All values in the table below are results of calculations with PBEsol in Quantum ESPRESSO. They give the minimum direct gap and mean nearest-neighbour distance of 10 crystals that contain cobalt.

| crystal | minimum direct gap (eV) | mean nearest-neighbour distance (Å) |
|---|---|---|
| InCo3O6 (R3) | 0.582 | 1.8944 |
| Co3O4 (Fd-3m) | 0.149 | 1.8998 |
| Li2NbCo3O8 (R-3m) | 0.864 | 1.9029 |
| Li2TaCo3O8 (R-3m) | 0.745 | 1.9046 |
| CaCo2O4 (spinel) | 1.111 | 1.9580 |
| Na3In2CoO6 (C2/m) | 1.357 | 2.0956 |
| CaCo2S4 (spinel) | 0.900 | 2.3213 |
| ZrCoAs (half-Heusler) | 1.962 | 2.4975 |
| NbCoPb (half-Heusler) | 1.310 | 2.5876 |
| ZrCoBi (half-Heusler) | 1.727 | 2.6607 |

The minimum direct gap ranges from 0.149 eV for Co3O4 to 1.962 eV for ZrCoAs. Crystals with a larger mean nearest-neighbour distance tend to have a larger minimum direct gap as well. A counterexample is provided by Co3O4 and InCo3O6. The mean nearest-neighbour distance is 1.8998 Å for Co3O4 and 1.8944 Å for InCo3O6, so that of Co3O4 is larger. The minimum direct gap is 0.149 eV for Co3O4 and 0.582 eV for InCo3O6, so that of Co3O4 is smaller. The mean minimum direct gap is 0.801 eV over the 6 crystals that contain oxygen and 1.475 eV over the remaining ones.